# Calculated band gap and effective electron mass for crystals that contain aluminium

Calculated band gap and effective electron mass for 10 crystals that contain aluminium (rSCAN, VASP). These calculations use geometries relaxed earlier with PBEsol. The column of mean atomic mass was worked out from the formulae, not calculated.

\begin{tabular}{lrrr}
\hline
crystal & band gap (eV) & electron mass (mₑ) & mean atomic mass (u) \\
\hline
ScAl2FeO6 (P-3m1) & 1.21 & 2.2 & 25.08 \\
YScAl2O6 (R3) & 5.15 & 0.8 & 28.38 \\
YAlO3 (R32) & 4.92 & 0.5 & 32.78 \\
Cr2AlSbSe6 (R3) & 0.78 & 0.5 & 72.66 \\
Al2BAsP2 (P3m1) & 1.31 & 0.3 & 33.61 \\
Sc2AlInN4 (P4/mmm) & 1.25 & 0.3 & 35.97 \\
Al8Sb4AsP3 (R3m) & 0.71 & 0.3 & 54.42 \\
Al2GaIn3N6 (P31m) & 1.19 & 0.2 & 46.02 \\
Al8Sb4As3P (R3m) & 0.83 & 0.1 & 59.91 \\
Al2Ga3Sb5 (Imm2) & 0.82 & 0.1 & 87.19 \\
\hline
\end{tabular}

Most crystals with a higher mean atomic mass have a smaller effective electron mass, but the trend is not strict. Cr2AlSbSe6 goes against this: its mean atomic mass is higher than that of Al2GaIn3N6 (72.66 u against 46.02 u), yet its effective electron mass of 0.5 mₑ is larger than the 0.2 mₑ of Al2GaIn3N6.